The band gap and mean nearest-neighbour distance shown below were computed for 18 crystals that contain calcium using PBEsol in VASP 6.6.1.

\begin{tabular}{lrrr}
\hline
crystal & structure & band gap (eV) & mean nearest-neighbour distance (Å) \\
\hline
Cs4CaPb3Br12 & Im-3m & 2.27 & 3.13 \\
Ca3SnS & Pm-3m & 0.00 & 2.84 \\
Ca5Te4O & I4/mmm & 1.03 & 2.78 \\
CaZrIr4 & F-43m & 0.00 & 2.77 \\
CaLiAs & P-6m2 & 0.22 & 2.69 \\
CaMnFeAs2 & I-4m2 & 0.00 & 2.49 \\
CaTi2S4 & Imma & 0.00 & 2.39 \\
Ba2SrCaZr4O12 & I4/mmm & 3.19 & 2.24 \\
SrCaZr2O6 & Fm-3m & 3.28 & 2.23 \\
SrCaZrHfO6 & F-43m & 3.45 & 2.21 \\
Ba2CaTa3O9 & P-3m1 & 0.00 & 2.19 \\
SrCaPt2O6 & P-6m2 & 1.51 & 2.15 \\
CaSc2HfO6 & P4/mmm & 1.65 & 2.11 \\
Ca2ScReO6 & Fm-3m & 0.00 & 2.11 \\
CaRuO3 & Imma & 0.00 & 2.03 \\
CaZrTiPbO6 & Aem2 & 2.61 & 2.02 \\
BaCaFeH6 & F-43m & 1.12 & 1.84 \\
Na4SrCaV8O24 & P422 & 2.87 & 1.80 \\
\hline
\end{tabular}

The mean nearest-neighbour distance does not follow the band gap in any recognizable way across these crystals. A calculation of this type cannot tell us whether each crystal is possible to make. Some of those listed have only been described on paper.